We calculated the band gap, mean nearest-neighbour distance, shear modulus and elastic constant C11 of 11 crystals that contain oxygen with r2SCAN, using the unnamed code. The results are given in the table.

| crystal | structure | band gap (eV) | mean nearest-neighbour distance (Å) | shear modulus (GPa) | C11 (GPa) |
|---|---|---|---|---|---|
| Sr2TiGeO6 | Fm-3m | 3.17 | 2.07 | 127 | 339 |
| Sr3Ti2RuO9 | P-3m1 | 0.00 | 2.11 | 108 | 332 |
| SnPbO3 | cubic perovskite | 2.22 | 2.21 | 93 | 305 |
| GeSnO2 | P4mm | 0.98 | 2.11 | 23 | 110 |
| ScAlO3 | R-3 | 5.04 | 1.92 | 106 | 385 |
| Lu2O3 | P-4m2 | 1.58 | 2.22 | 49 | 212 |
| ZnIn2O4 | spinel | 1.92 | 2.07 | 64 | 224 |
| Sr2HfNbO6 | P4/mmm | 0.00 | 2.20 | 95 | 374 |
| Ba3Hf2SnO9 | P4/mmm | 3.40 | 2.25 | 107 | 322 |
| TiRuO4 | P-42_1m | 0.00 | 1.93 | 101 | 326 |
| LaNbSi2O8 | I-4m2 | 2.65 | 1.74 | 68 | 338 |

ScAlO3 has the highest elastic constant C11, at 385 GPa, and GeSnO2 the lowest, at 110 GPa. The shear modulus tends to be higher in crystals whose elastic constant C11 is higher. An exception is Sr2HfNbO6. Its elastic constant C11 is higher than that of Sr3Ti2RuO9 (374 GPa against 332 GPa), but its shear modulus is lower: 95 GPa against 108 GPa. With almost equal elastic constants C11 (339 GPa and 338 GPa), Sr2TiGeO6 and LaNbSi2O8 still differ in shear modulus: 127 GPa against 68 GPa. The mean elastic constant C11 is 246 GPa over the 3 crystals that contain tin and 316 GPa over the remaining ones.